**Computed volume per atom, minimum optical phonon frequency, refractive index and maximum zone-centre phonon frequency without LO shift of crystals that contain oxygen**

The table covers 9 crystals that contain oxygen. Their volume per atom, minimum optical phonon frequency, refractive index and maximum zone-centre phonon frequency without LO shift were not measured but calculated, using r2SCAN as implemented in the unnamed plane-wave code.

| crystal | structure | volume per atom (Å³) | min. optical phonon at Γ (cm⁻¹) | long-wavelength refractive index | max. phonon at Γ, no LO shift (cm⁻¹) |
|---|---|---|---|---|---|
| Si3SnO8 | C2/m | 8.76 | 181.6 | 1.9 | 900.9 |
| GaHO2 | Pmn2_1 | 7.88 | 158.0 | 1.9 | 2807.2 |
| Sr2SiGeO6 | Fm-3m | 10.37 | 154.3 | 2.0 | 825.4 |
| CdTiO3 | R3c | 11.31 | 99.1 | 2.4 | 791.4 |
| CdCO3 | R-3c | 11.50 | 89.8 | 1.8 | 1403.8 |
| Cs2Ge2O3 | R-3m | 23.75 | -46.6 | 2.0 | 642.2 |
| SrCaTi2O6 | I-42m | 11.55 | -92.0 | 2.4 | 830.4 |
| LaMg2TaO6 | C2/m | 13.44 | -114.4 | 2.0 | 810.3 |
| Si3CO8 | C2/m | 7.64 | -460.4 | 2.0 | 1009.2 |

A higher maximum zone-centre phonon frequency without LO shift tended to go with a smaller volume per atom in this table. An example that did not follow was CdCO3 against Si3SnO8. The maximum zone-centre phonon frequency without LO shift was 1403.8 cm⁻¹ for CdCO3 and 900.9 cm⁻¹ for Si3SnO8, yet the volume per atom of CdCO3 (11.50 Å³) was larger than that of Si3SnO8 (8.76 Å³). At the two ends of the range of volume per atom stood Cs2Ge2O3 with 23.75 Å³ and Si3CO8 with 7.64 Å³. The 3 crystals that contain silicon averaged 8.92 Å³ in volume per atom, while all other crystals averaged 13.24 Å³. The table recorded imaginary phonon frequencies as negative values. Their presence meant that the structure, in this form, was not stable.